Consider the following 10 crystals that contain silicon. Their formation energy and volume per atom were calculated using VASP at the SOGGA level, and the results are given in the table.

\begin{tabular}{lrrr}
\hline
crystal & structure & formation energy (eV/atom) & volume per atom (Å³) \\
\hline
Cu2HgSiTe4 & Pmn2\_1 & -0.05 & 26.952 \\
Cu2HgSiS4 & Pmn2\_1 & -0.43 & 18.564 \\
CuAgSi4P6 & Cm & -0.16 & 18.200 \\
HfTi5Si4 & P4/m & -0.88 & 15.155 \\
TiSi & Cmcm & -0.91 & 14.399 \\
Zr2SiGeO8 & I-4m2 & -2.91 & 11.286 \\
ZrHfSiGeO8 & I-4m2 & -2.94 & 11.168 \\
Hf2SiGeO8 & I-4m2 & -2.97 & 11.054 \\
W3SiO8 & Immm & -2.05 & 10.101 \\
HfSi3O8 & Immm & -2.84 & 9.000 \\
\hline
\end{tabular}

At one end of the range of volumes per atom stands Cu2HgSiTe4, with 26.952 Å³. At the other end is HfSi3O8, with 9.000 Å³. The volume per atom and the formation energy broadly rise together: the crystals with a larger volume per atom are, for the most part, those with a higher formation energy. Compare Zr2SiGeO8 with W3SiO8: Zr2SiGeO8 has the larger volume per atom, 11.286 Å³ as against 10.101 Å³, and yet its formation energy (-2.91 eV/atom) is lower than that of W3SiO8 (-2.05 eV/atom). Of the crystals listed, 3 contain copper. Their mean volume per atom is 21.239 Å³, against 11.738 Å³ for the others.